# Transverse speed of sound, longitudinal speed of sound and density of states near the Fermi level for a set of crystals of two elements

The transverse speed of sound, longitudinal speed of sound and density of states near the Fermi level of 7 crystals of two elements were obtained from AM05 calculations run in SIESTA 5.4.2, and the results are tabulated here.

| crystal | structure | transverse speed of sound (km/s) | longitudinal speed of sound (km/s) | DOS within 0.2 eV of the Fermi level (states/eV per atom) |
|---|---|---|---|---|
| NaPb3 | Cu3Au type | 1.11 | 2.282 | 0.51 |
| Ti2Ni | antifluorite | 1.21 | 5.243 | 1.74 |
| NaHg3 | Cu3Au type | 1.31 | 2.817 | 0.29 |
| YBi | rock salt | 2.05 | 3.624 | 0.15 |
| LiGa | Fd-3m | 2.80 | 4.679 | 0.18 |
| AlRh | CsCl type | 3.53 | 6.518 | 0.26 |
| YP | rock salt | 3.72 | 6.196 | 0.12 |

Crystals with a higher density of states near the Fermi level mostly had a lower transverse speed of sound. One counterexample was AlRh, whose density of states near the Fermi level of 0.26 states/eV per atom was higher than that of YBi, at 0.15 states/eV per atom. Its transverse speed of sound, 3.53 km/s, was nevertheless higher than the 2.05 km/s found for YBi. The density of states near the Fermi level ranged from 0.12 states/eV per atom for YP to 1.74 states/eV per atom for Ti2Ni.